# Table of maximum atomic spin moments for crystals that contain manganese

The table below gives calculated maximum atomic spin moments for 9 crystals that contain manganese, obtained with AM05 as implemented in VASP. Structures were taken as relaxed with r2SCAN prior to the calculations reported here. The mean atomic mass is not a calculated result. It follows directly from the chemical formula.

| crystal | mean atomic mass (u) | max. spin moment of an atom (μB) |
|---|---|---|
| MnB (I4_1/amd) | 33 | 1.803 |
| Mn2SiGe (P2_1) | 53 | 1.853 |
| MnB2 (P6/mmm) | 26 | 2.356 |
| MnCo5Ni2 (I4/mmm) | 58 | 2.861 |
| MnCo5Pt2 (I4/mmm) | 92 | 3.116 |
| Sr2MnO3 (Immm) | 46 | 3.239 |
| MnCo5Pd2 (I4/mmm) | 70 | 3.246 |
| LaMnPO (P4/nmm) | 60 | 3.315 |
| La2MnAlSe6 (Fm-3m) | 83 | 3.507 |

Across the set, maximum atomic spin moment ranges from 1.803 μB for MnB to 3.507 μB for La2MnAlSe6. Crystals with a larger maximum atomic spin moment generally also have a higher mean atomic mass, although the pattern is not without exceptions. The trend does not hold for LaMnPO and MnCo5Pt2. Although LaMnPO has the larger maximum atomic spin moment of the two (3.315 μB versus 3.116 μB), its mean atomic mass of 60 u is lower than that of MnCo5Pt2 (92 u). The series MnCo5Ni2 2.861 μB, MnCo5Pd2 3.246 μB, MnCo5Pt2 3.116 μB replaces one element by the next member of its group each time, yet the maximum atomic spin moment shows no steady trend.